This report covers 8 crystals that contain carbon. For each of them I calculated the maximum zone-centre phonon frequency without LO shift, minimum optical phonon frequency and density with PET-OMat-S in UPET 0.3.1, and the table gives the values.

| crystal | structure | max. phonon at Γ, no LO shift (cm⁻¹) | min. optical phonon at Γ (cm⁻¹) | density (g/cm³) |
|---|---|---|---|---|
| NbC | WC type | 448.2 | 398 | 7.4 |
| Co4AsC2Cl | P-6m2 | 530.4 | -43 | 6.9 |
| LuIn3C3 | P6_3/mmc | 574.4 | 37 | 8.1 |
| Hf2SiC | Pmmn | 594.2 | -31 | 10.5 |
| Ga4C3 | R-3m | 636.4 | 91 | 5.9 |
| Zr4Cr2C3N3 | P4mm | 677.9 | -186 | 6.5 |
| TiSiC2 | P-4m2 | 731.6 | 242 | 3.5 |
| TiWCN | P2/m | 752.9 | 125 | 10.7 |

I looked for a trend between density and maximum zone-centre phonon frequency without LO shift but found none that is clear in these data. Hf2SiC and TiWCN have nearly the same density (10.5 g/cm³ and 10.7 g/cm³), yet their maximum zone-centre phonon frequency without LO shift differs clearly, at 594.2 cm⁻¹ against 752.9 cm⁻¹. Of the crystals in the table, TiWCN has the highest density (10.7 g/cm³) and TiSiC2 the lowest density (3.5 g/cm³). The phonon frequencies below follow the usual convention, with imaginary frequencies shown as negative. When I find a negative frequency, I take it to mean that the structure is unstable in this form. Whether all of these crystals can actually be made is not shown by calculations like these, and some of them exist only on paper.